# Calculated density, volume per atom and maximum atomic spin moment for crystals that contain nickel

For 12 crystals that contain nickel, the density, volume per atom and maximum atomic spin moment were computed at the r2SCAN level with the unnamed code. The table gives the results.

| crystal | density (g/cm³) | volume per atom (Å³) | max. spin moment of an atom (μB) |
|---|---|---|---|
| MnCo2Ni2CuPt2 (P4/mmm) | 12.346 | 12.51 | 3.71 |
| Fe4Ni7Pt5 (Cmm2) | 13.272 | 12.59 | 3.38 |
| FeNi4Pd2Pt (P4mm) | 11.565 | 12.54 | 3.26 |
| Fe3Ni8Pt (Pmmm) | 10.165 | 11.33 | 3.25 |
| Fe3Ni8Au (Pmmm) | 10.070 | 11.46 | 3.24 |
| FeNi2 (I4/mmm) | 8.760 | 10.95 | 2.97 |
| Fe4CoNi3 (R3m) | 8.433 | 11.28 | 2.91 |
| FeCo8Ni3 (P-31m) | 9.046 | 10.76 | 2.85 |
| InNi2SbO6 (R3) | 6.771 | 11.03 | 1.62 |
| NaNiO2 (C2/m) | 4.828 | 9.78 | 0.84 |
| Ga2CoNi (P4/mmm) | 9.051 | 11.79 | 0.72 |
| Al2Ni3Pt3 (Fmmm) | 13.012 | 13.01 | 0.59 |

Crystals with a larger volume per atom mostly have a higher density as well. An exception appears between Fe4CoNi3 (volume per atom 11.28 Å³, density 8.433 g/cm³) and FeCo8Ni3 (volume per atom 10.76 Å³, density 9.046 g/cm³). The volume per atom is larger for Fe4CoNi3, but its density is lower. Likewise, Ga2CoNi has a larger volume per atom than Fe3Ni8Pt (11.79 Å³ against 11.33 Å³), and still its density is lower: 9.051 g/cm³ for Ga2CoNi, 10.165 g/cm³ for Fe3Ni8Pt. To obtain density, divide the mean atomic mass by the volume per atom. When these are given in u and Å³, a factor of 1.6605 yields g/cm³. Crystals that contain platinum (5 in the table) reach a mean density of 12.072 g/cm³, compared with 8.137 g/cm³ for the rest.